**Densities of crystals of four elements**

The following values of the densities refer to 12 crystals of four elements and were obtained from PBEsol calculations performed with the unnamed plane-wave code. The mean atomic mass in the table is not a result of the calculations but follows directly from the chemical formula.

<table>
<tr><th>crystal</th><th>structure</th><th>mean atomic mass (u)</th><th>density (g/cm³)</th></tr>
<tr><td>Al5As2P2N</td><td>R3m</td><td>36</td><td>3.12</td></tr>
<tr><td>GeSnTeS</td><td>R3m</td><td>88</td><td>5.81</td></tr>
<tr><td>GaInGeO4</td><td>R3m</td><td>46</td><td>5.85</td></tr>
<tr><td>In4TeSeC2</td><td>R3m</td><td>86</td><td>6.17</td></tr>
<tr><td>LaPrZn6Si4</td><td>P6/mmm</td><td>65</td><td>6.29</td></tr>
<tr><td>Mg2Pb2Te3Se</td><td>Pmmm</td><td>116</td><td>6.67</td></tr>
<tr><td>Bi2Sb2Te5S</td><td>Cm</td><td>133</td><td>7.05</td></tr>
<tr><td>HfTi2AlN</td><td>Cmcm</td><td>63</td><td>7.22</td></tr>
<tr><td>Sr2GaOsO6</td><td>Fm-3m</td><td>53</td><td>7.42</td></tr>
<tr><td>HfTi3CN3</td><td>R3m</td><td>47</td><td>7.80</td></tr>
<tr><td>ZrTaSiC</td><td>R3m</td><td>78</td><td>8.82</td></tr>
<tr><td>VPb2BiO6</td><td>P4/mmm</td><td>77</td><td>9.12</td></tr>
</table>

Comparing the mean atomic mass with the density across the table reveals no evident trend. With 9.12 g/cm³, VPb2BiO6 shows the highest density of the set, while Al5As2P2N, with 3.12 g/cm³, shows the lowest.